Crystals that contain arsenic: band gap, mean nearest-neighbour distance and density

This table covers 11 crystals that contain arsenic. Listed are band gap, mean nearest-neighbour distance and density, calculated at the r2SCAN+D3(BJ) level with VASP. Mean atomic mass is taken from the formula and is not an output of the calculations.

| crystal | structure | band gap (eV) | mean nearest-neighbour distance (Å) | density (g/cm³) | mean atomic mass (u) |
|---|---|---|---|---|---|
| Lu2Bi2AsCl | P3m1 | 0.0 | 2.9316 | 8.617 | 146 |
| RbHg2AsSe | I-4m2 | 0.0 | 2.7658 | 6.330 | 128 |
| BiAsTeSe2 | R3m | 0.5 | 2.8387 | 6.870 | 114 |
| Ga2In2Sb3As | Pm | 0.0 | 2.5978 | 5.622 | 101 |
| Ga2CdAs2 | Cmmm | 0.0 | 2.6192 | 6.614 | 80 |
| Ga3In2As3N2 | Imm2 | 0.0 | 2.2814 | 5.959 | 69 |
| AlGa4As4N | I-4m2 | 0.7 | 2.3217 | 5.190 | 62 |
| Al4In3As3P4 | R3m | 1.2 | 2.4407 | 4.070 | 57 |
| InBAsN | Amm2 | 1.3 | 1.7247 | 4.611 | 54 |
| SiGeAs2Cl2 | Pmm2 | 0.0 | 2.3345 | 3.497 | 54 |
| As3H5O10 | P-1 | 4.1 | 1.3057 | 3.623 | 22 |

Of all entries, Lu2Bi2AsCl shows the largest mean nearest-neighbour distance and As3H5O10 the smallest: 2.9316 Å against 1.3057 Å. Mean nearest-neighbour distance generally follows mean atomic mass: crystals whose mean atomic mass is higher mostly have a larger mean nearest-neighbour distance. Ga3In2As3N2 and Al4In3As3P4 run against this tendency. Ga3In2As3N2 has the higher mean atomic mass, 69 u against 57 u, yet its mean nearest-neighbour distance is smaller: 2.2814 Å against 2.4407 Å.